## Crystals that contain silicon: minimum direct gaps

Listed below are the minimum direct gaps of 18 crystals that contain silicon, as calculated with PBE in CP2K. The geometries come from an earlier relaxation with r2SCAN. The column for mean atomic mass comes straight from the formula of each crystal, not from the calculations.

\begin{tabular}{lrrr}
\hline
crystal & structure & mean atomic mass (u) & minimum direct gap (eV) \\
\hline
RuSi & P2\_13 & 64.6 & 0.333 \\
CrSi2 & P6\_422 & 36.1 & 0.558 \\
SiGe & P3m1 & 50.4 & 0.743 \\
Si3Ge & Cmcm & 39.2 & 0.743 \\
ZrSi5C6 & P3m1 & 25.3 & 0.991 \\
Si5Ge & Imm2 & 35.5 & 1.181 \\
SiGeO4 & I4\_1md & 27.5 & 3.013 \\
ZrSi2GeO8 & C2/m & 29.0 & 3.072 \\
TiSiO4 & Pmma & 23.3 & 3.335 \\
HfSi2GeO8 & P2 & 36.3 & 3.681 \\
Si3Ge3N8 & P31c & 29.6 & 3.731 \\
TiSiO4 & Cmc2\_1 & 23.3 & 4.002 \\
HfSi2GeO8 & P3m1 & 36.3 & 4.066 \\
Y2Si2O7 & C2/m & 31.5 & 4.925 \\
Y2Si2O7 & Fd-3m & 31.5 & 5.150 \\
MgSiN2 & R-3m & 20.1 & 5.159 \\
SiO2 & C222\_1 & 20.0 & 5.684 \\
Al2SiO5 & P-1 & 20.3 & 5.823 \\
\hline
\end{tabular}

The largest minimum direct gap in the table belongs to Al2SiO5, at 5.823 eV, and the smallest to RuSi, at 0.333 eV. On the whole, mean atomic mass and minimum direct gap move in opposite directions: where the mean atomic mass is higher, the minimum direct gap tends to be smaller. Not every pair follows this. HfSi2GeO8 (P3m1) has a higher mean atomic mass than ZrSi5C6, 36.3 u against 25.3 u, yet its minimum direct gap is larger: 4.066 eV against 0.991 eV. For the crystals that contain oxygen, 10 in number, the mean minimum direct gap is 4.275 eV. The rest come to 1.680 eV.